In the table that follows, 16 crystals that contain germanium are listed together with their elastic constant C11, elastic constant C12 and mean nearest-neighbour distance. These values were not measured but calculated, with SevenNet-0 in SevenNet. Not all of these crystals were necessarily possible to make. The calculations did not decide this, and some existed only on paper.

| crystal | structure | C11 (GPa) | C12 (GPa) | mean nearest-neighbour distance (Å) |
|---|---|---|---|---|
| Ge11Sn | P3m1 | 54.85 | 31 | 2.510 |
| Sr2ZrGeS6 | P-3m1 | 66.52 | 34 | 2.563 |
| Ge11C | P3m1 | 71.01 | 42 | 2.354 |
| TiSi3Ge4 | P-43m | 96.33 | 71 | 2.453 |
| Si5Ge6C | P3m1 | 102.22 | 49 | 2.316 |
| MnNi4Ge3 | I4/mmm | 120.68 | 167 | 2.528 |
| CoNi2Ge6 | P-3m1 | 130.66 | 95 | 2.451 |
| Si3Ge | R3m | 138.91 | 57 | 2.376 |
| ScRuGe2 | Heusler | 147.51 | 145 | 2.738 |
| Si7Ge | P-4m2 | 152.99 | 50 | 2.373 |
| TiPtGe | half-Heusler | 161.20 | 131 | 2.594 |
| CoGe | P2_13 | 203.04 | 143 | 2.358 |
| ZnCdGeSnO6 | R3 | 244.74 | 117 | 1.954 |
| ZnCdSiGeO6 | R3 | 298.12 | 134 | 1.884 |
| YTaSiGeO8 | I-4 | 302.52 | 193 | 1.799 |
| Si6GeC7 | R3m | 375.97 | 143 | 1.902 |

As a tendency, the elastic constant C12 increased along with the elastic constant C11 across the table. This did not hold for ZnCdGeSnO6 and MnNi4Ge3. The elastic constant C11 of ZnCdGeSnO6 was higher (244.74 GPa against 120.68 GPa), while its elastic constant C12 was lower (117 GPa against 167 GPa). The 3 crystals that contain oxygen had a mean elastic constant C11 of 281.79 GPa, the others one of 140.15 GPa.